Calculations with PBEsol, carried out in Quantum ESPRESSO 7.5, provided the minimum optical phonon frequency, static permittivity and refractive index of the 7 crystals of space group P3m1 given in the table.

```
crystal   min. optical phonon at Γ (cm⁻¹)  static relative permittivity  long-wavelength refractive index
MgCdS2                               60.5                          7.99                               2.3
MgBeCdS3                             43.0                          8.65                               2.3
Mg3Te2Se                             32.1                          7.92                               2.3
Si4SnC5                             101.3                         11.23                               2.8
GeC                                  57.0                         11.04                               2.8
AlGa3P4                              62.9                         11.93                               3.1
ScCuS2                              107.3                         20.15                               3.3
```

The minimum optical phonon frequency is highest for ScCuS2 (107.3 cm⁻¹) and lowest for Mg3Te2Se (32.1 cm⁻¹). The minimum optical phonon frequencies and static permittivities in the table are broadly correlated: crystals with a higher minimum optical phonon frequency mostly show a higher static permittivity. This trend is not followed by MgCdS2 and MgBeCdS3. For MgCdS2, the minimum optical phonon frequency is 60.5 cm⁻¹ and the static permittivity is 7.99, while for MgBeCdS3 they are 43.0 cm⁻¹ and 8.65. Thus the minimum optical phonon frequency of MgCdS2 is higher, but its static permittivity is lower. The mean minimum optical phonon frequency amounts to 45.2 cm⁻¹ for the 3 crystals that contain magnesium and to 82.1 cm⁻¹ for all other crystals in the table.